Below, 7 crystals with the fcc structure are compared by their Fermi velocity, density of states near the Fermi level and lattice parameter a. Every entry is a calculated result, obtained with PBE+SOC in SIESTA 5.4.2.

```json
[
  {"crystal": "Sc", "mean Fermi velocity (×10⁵ m/s)": 2.537, "DOS within 0.2 eV of the Fermi level (states/eV per atom)": 1.97, "a (Å)": 4.6230},
  {"crystal": "Mg", "mean Fermi velocity (×10⁵ m/s)": 11.553, "DOS within 0.2 eV of the Fermi level (states/eV per atom)": 0.46, "a (Å)": 4.5087},
  {"crystal": "Mo", "mean Fermi velocity (×10⁵ m/s)": 5.246, "DOS within 0.2 eV of the Fermi level (states/eV per atom)": 1.31, "a (Å)": 4.0099},
  {"crystal": "Pd", "mean Fermi velocity (×10⁵ m/s)": 2.656, "DOS within 0.2 eV of the Fermi level (states/eV per atom)": 2.17, "a (Å)": 3.9361},
  {"crystal": "Rh", "mean Fermi velocity (×10⁵ m/s)": 5.614, "DOS within 0.2 eV of the Fermi level (states/eV per atom)": 1.40, "a (Å)": 3.8368},
  {"crystal": "Cu", "mean Fermi velocity (×10⁵ m/s)": 11.267, "DOS within 0.2 eV of the Fermi level (states/eV per atom)": 0.30, "a (Å)": 3.6186},
  {"crystal": "Mn", "mean Fermi velocity (×10⁵ m/s)": 3.931, "DOS within 0.2 eV of the Fermi level (states/eV per atom)": 1.47, "a (Å)": 3.5071}
]
```

In this table, the lattice parameter a and the Fermi velocity show no clear relation. The lattice parameter a ranges from 3.5071 Å for Mn to 4.6230 Å for Sc.